**Calculated band gap and ionisation energy of films with (100) faces**

In the table that follows, 10 films with (100) faces are listed together with their band gap and ionisation energy. These values were not measured but calculated, with PBE in CP2K 2026.2. Before these calculations, the structures had been relaxed with a different method, PBEsol.

```
crystal         crystal structure             film  band gap (eV)  ionisation energy (eV)
AlGa4Bi5(100)                Imm2            9.0 Å            0.2                     4.0
AgBiTeO(100)               P4/nmm            4.1 Å            0.5                     4.3
LiCuS2(100)                  Pnnm           11.7 Å            0.7                     6.0
SnPb4Se5(100)              I4/mmm            8.6 Å            0.8                     4.5
SiGe(100)                   I-4m2  5.9 Å, H-capped            1.5                     4.7
Ag3PS4(100)                Pmn2_1            7.5 Å            2.1                     5.7
ZrTiO4(100)                 I-4m2            5.8 Å            2.6                     6.6
SrCaTi2O6(100)              I-42m            5.4 Å            3.3                     5.7
ZrHfO4(100)                  Pmmn            7.2 Å            3.6                     6.1
Al2O3(100)                   C2/m           11.5 Å            4.4                     7.1
```

Crystals with a larger band gap tended to have a higher ionisation energy as well. This did not hold for SiGe(100) and LiCuS2(100). The band gap of SiGe(100) was larger (1.5 eV against 0.7 eV), while its ionisation energy was lower (4.7 eV against 6.0 eV). Among the crystals of the table, Al2O3(100) had the largest band gap, at 4.4 eV, and AlGa4Bi5(100) the smallest, at 0.2 eV.